# Calculated mean nearest-neighbour distance, work function and surface energy of films with (11-20) faces

The mean nearest-neighbour distance, work function and surface energy shown here for 9 films with (11-20) faces come from PBEsol calculations run in GPAW 26.7.0.

```
crystal            crystal structure    film  mean nearest-neighbour distance (Å)  work function (eV)  surface energy (J/m²)
BaSi2(11-20)                  P6/mmm   8.2 Å                                2.725               3.204                    0.5
Pb3SeS2(11-20)                 P-3m1   6.3 Å                                2.871               4.235                    0.6
PtPb(11-20)                NiAs type   8.6 Å                                2.739               4.367                    0.9
MoN(11-20)                   WC type   8.5 Å                                2.105               4.396                    2.3
TaGe2Sb(11-20)                   R3m   5.5 Å                                2.639               4.436                    0.9
MgTiAu2Ge2(11-20)                R3m   8.6 Å                                2.619               4.492                    1.4
WN(11-20)                    WC type  10.0 Å                                2.134               4.529                    2.1
CoNi(11-20)                     R-3m   6.1 Å                                2.358               4.590                    2.8
CoCuSi4(11-20)                  R-3m   3.8 Å                                2.314               4.607                    1.4
```

There is a general tendency here: the surface energy is mostly higher where the work function is larger. Not every pair fits. The work function of CoCuSi4(11-20) is larger than that of MoN(11-20) (4.607 eV against 4.396 eV), and still the surface energy of CoCuSi4(11-20) is lower (1.4 J/m² against 2.3 J/m²).